**Maximum gap near the Fermi level, maximum shift of a host atom and defect formation energy of copper interstitials in crystals that contain nitrogen**

Below you'll find 8 copper interstitials in crystals that contain nitrogen with their maximum gap near the Fermi level, maximum shift of a host atom and defect formation energy. These are calculated values. The method was PBEsol, run in VASP.

```
crystal    crystal structure                             defect  max. gap near the Fermi level (eV)  max. shift of a host atom (Å)  defect formation energy (eV)
AlGa5N6                   Cm  Cu interstitial, cell of 37 atoms                                1.93                            0.1                          5.85
GaN                 wurtzite  Cu interstitial, cell of 37 atoms                                1.42                            0.1                          5.65
Al4GaInN6                 Cm  Cu interstitial, cell of 37 atoms                                1.75                            0.2                          5.53
InAlN2                 I-42d  Cu interstitial, cell of 33 atoms                                0.67                            0.2                          3.81
AlIn2N3                   Cm  Cu interstitial, cell of 37 atoms                                0.58                            0.7                          3.49
Zr3Si3N8                  R3  Cu interstitial, cell of 29 atoms                                2.23                            0.3                          3.10
Ge3N4                   P31c  Cu interstitial, cell of 29 atoms                                1.24                            0.3                          3.09
Ge5SnN8                   Pm  Cu interstitial, cell of 29 atoms                                0.75                            0.6                          2.08
```

The defect formation energy ranges from 2.08 eV for the Cu interstitial in Ge5SnN8 to 5.85 eV for the Cu interstitial in AlGa5N6. Defect formation energy and maximum shift of a host atom mostly move in opposite directions. Where the defect formation energy is higher, the maximum shift of a host atom is usually smaller. The Cu interstitial in AlIn2N3 and the Cu interstitial in Ge3N4 go against this. The Cu interstitial in AlIn2N3 has the higher defect formation energy, 3.49 eV against 3.09 eV. Yet its maximum shift of a host atom is larger, 0.7 Å against 0.3 Å. 3 crystals in the table contain gallium. Their mean defect formation energy is 5.68 eV, against 3.11 eV for the others. Each defect is neutral. Its energy is for atoms exchanged with the pure elements.